We calculated the elastic constant C44, elastic constant C13, mean nearest-neighbour distance and elastic constant C11 for 9 crystals of two elements using r2SCAN in the unnamed code, and the results are gathered in the table.

```
crystal            C44 (GPa)  C13 (GPa)  mean nearest-neighbour distance (Å)  C11 (GPa)
Na2Se (P6_3/mmc)          18       13.6                                 2.94       51.0
InSb (wurtzite)           17       20.2                                 2.84       74.5
Th5Sn3 (P6_3/mcm)         33       33.8                                 3.22      137.2
Si3Sn (P3m1)              41       29.1                                 2.42      152.9
TaGa3 (I4/mmm)            80       69.1                                 2.68      258.5
NbMo2 (CdI2 type)        120      191.7                                 2.75      368.4
AgRu3 (P4/mmm)           124      175.2                                 2.65      428.7
NbRe2 (CdI2 type)        150      222.2                                 2.72      493.5
MoB (I4_1/amd)           228      192.8                                 2.09      586.5
```

By and large, the mean nearest-neighbour distance and the elastic constant C11 move in opposite directions here: where the mean nearest-neighbour distance is larger, the elastic constant C11 is usually lower. NbRe2 runs against this trend. Its mean nearest-neighbour distance is larger than that of Si3Sn (2.72 Å against 2.42 Å), yet its elastic constant C11 is higher (493.5 GPa against 152.9 GPa).

At 3.22 Å, Th5Sn3 tops the table in mean nearest-neighbour distance, while MoB sits at the bottom with 2.09 Å. TaGa3 and NbRe2 are almost equal in mean nearest-neighbour distance, at 2.68 Å and 2.72 Å. In elastic constant C11 they are clearly apart, at 258.5 GPa and 493.5 GPa.